For 12 crystals that contain germanium, the table gives the density and mean nearest-neighbour distance as calculated with CHGNet 0.3.0 in the chgnet package. The mean atomic mass is not a calculated result. It follows from the formula.

| crystal | mean atomic mass (u) | density (g/cm³) | mean nearest-neighbour distance (Å) |
|---|---|---|---|
| SiGe3O8 (P2/m) | 31.16 | 5.569 | 1.853 |
| FeCo2Ge (Heusler) | 61.59 | 8.704 | 2.481 |
| Hf2TiGeO8 (P-42m) | 50.46 | 7.956 | 1.895 |
| Y2Re4SiGeC2 (Amm2) | 104.74 | 10.839 | 2.211 |
| Co2SiGe (P2_1) | 54.65 | 7.799 | 2.337 |
| TiGeO4 (Cmmm) | 30.75 | 5.006 | 1.931 |
| ScTaGe2Pb2 (C2) | 130.93 | 9.945 | 2.833 |
| WGe3Pb3O12 (R3) | 63.96 | 5.860 | 1.874 |
| SiGe3O8 (P2) | 31.16 | 5.686 | 1.840 |
| HfTiSiGe (P2_1/m) | 81.77 | 8.130 | 2.581 |
| HfTiGe2O6 (P4/mmm) | 46.76 | 6.099 | 2.081 |
| WSiGe (I4mm) | 94.85 | 10.744 | 2.619 |

The table shows a tendency for mean nearest-neighbour distance and density to rise together. Compare HfTiSiGe with Y2Re4SiGeC2: HfTiSiGe has the larger mean nearest-neighbour distance, 2.581 Å against 2.211 Å, while its density of 8.130 g/cm³ is lower than the 10.839 g/cm³ of Y2Re4SiGeC2.